### Calculated net spin moments per atom across crystals with the spinel structure

We calculated the net spin moments per atom of 7 crystals with the spinel structure. The method was LDA, and the program was SIESTA. The results fill the table below. The atom positions and cell shapes come from an earlier relaxation with PBEsol. The mean atomic mass is bookkeeping. It follows from the formula of each crystal.

```
crystal,mean atomic mass (u),net moment per atom (μB)
Cr2NiO4,32,0.57
LiCr2O4,25,0.71
Cr2CoO4,32,0.43
CuRh2O4,48,0.00
ZnNi2O4,35,0.28
Cr2CuO4,33,0.71
Ga2CuO4,38,0.13
```

- 4 crystals in the table contain chromium. Their mean net spin moment per atom is 0.60 μB. For the rest, it is 0.14 μB.
- The mean atomic mass and the net spin moment per atom tend to move in opposite directions. Where the mean atomic mass is higher, the net spin moment per atom is usually smaller.
- The tendency does not hold for Cr2CuO4 and Cr2NiO4. With 33 u against 32 u, Cr2CuO4 has the higher mean atomic mass, but with 0.71 μB against 0.57 μB, its net spin moment per atom is larger.